### Table of density of states near the Fermi level and formation energy for crystals of three elements

Recorded below are the density of states near the Fermi level and formation energy of 20 crystals of three elements. Every value was calculated with PBEsol using Quantum ESPRESSO 7.5.

```
crystal   structure  DOS within 0.2 eV of the Fermi level (states/eV per atom)  formation energy (eV/atom)
Cd2Sn2C3        R3m                                                      0.206                       1.101
GePb2C        P-4m2                                                      0.316                       1.025
CoCu6Pt       P-6m2                                                      0.851                       0.060
Fe6NiPt      P4/mmm                                                      0.910                      -0.004
In2SbP         R-3m                                                      0.468                      -0.012
GaSbP6          R3m                                                      0.199                      -0.023
Fe4CoNi3     I4/mmm                                                      0.818                      -0.029
NaCuO4         Amm2                                                      0.589                      -0.048
In2AuSn2       I4mm                                                      0.453                      -0.050
Ag6AuPd      P4/mmm                                                      0.232                      -0.053
Al2W5Mo       P-4m2                                                      0.422                      -0.105
SrMg2In      P4/mmm                                                      0.518                      -0.106
Ni2PI          R-3m                                                      0.669                      -0.188
WMo3C4         Imm2                                                      0.194                      -0.231
Al4CuIr      P4/mmm                                                      0.418                      -0.335
ScTaGe4        F222                                                      0.347                      -0.433
ZrHfSi2      Pmn2_1                                                      0.236                      -0.964
Zr2TaN3      I4/mmm                                                      0.353                      -1.672
Hf4CN3         Cmmm                                                      0.250                      -1.765
SrZr3O6      P4/mmm                                                      0.539                      -2.775
```

The density of states near the Fermi level ranges from 0.194 states/eV per atom for WMo3C4 to 0.910 states/eV per atom for Fe6NiPt. No clear relation between the density of states near the Fermi level and the formation energy appears in this table.